Distance to the site's neighbours and change in volume per atom of point defects in crystals that contain copper

Listed below are 13 point defects in crystals that contain copper with their distance to the site's neighbours and change in volume per atom, as obtained from MACE-MPA-0+D3(BJ) calculations in MACE 0.3.16.

| crystal | crystal structure | defect | mean distance to neighbours (Å) | change in volume (%) |
|---|---|---|---|---|
| BaCu2S2 | I4/mmm | La-doped, cell of 25 atoms | 3.14 | -2.54 |
| LaCuBi2Se5 | P3m1 | Cl-doped, cell of 36 atoms | 2.85 | -0.12 |
| Li5CuCl6 | P3m1 | Na-doped, cell of 36 atoms | 2.63 | 1.93 |
| NaCuSe | Cmme | 25% Sb, +0.8% biaxial strain in the (110) plane | 2.58 | 3.11 |
| ZnCu2GeS4 | I-42m | 3.12% Cl | 2.58 | 0.63 |
| LiCuAg6O4 | I222 | Cl-doped, cell of 24 atoms | 2.55 | 5.13 |
| InCuSe2 | I-42d | Mg-doped, cell of 32 atoms | 2.55 | -0.75 |
| LiGa2CuSe4 | I-4 | Ge-doped, cell of 32 atoms | 2.45 | -0.02 |
| Cu3N | ReO3 type | S-doped, cell of 32 atoms | 2.44 | -0.48 |
| BaYCuS3 | Cmcm | Zn-doped, cell of 36 atoms | 2.35 | 0.13 |
| GaCuPCl | I2_12_12_1 | 25% Zn | 2.30 | 1.09 |
| CuInS2 | P6_3/mmc | Zn-doped, cell of 32 atoms | 2.12 | 0.25 |
| SrCu2O2 | I4_1/amd | 12.5% Co | 1.86 | 0.51 |

The distance to the site's neighbours ranges from 1.86 Å for SrCu2O2 with 12.5% Co to 3.14 Å for La-doped BaCu2S2. No clear relation between the change in volume per atom and the distance to the site's neighbours is seen in this table.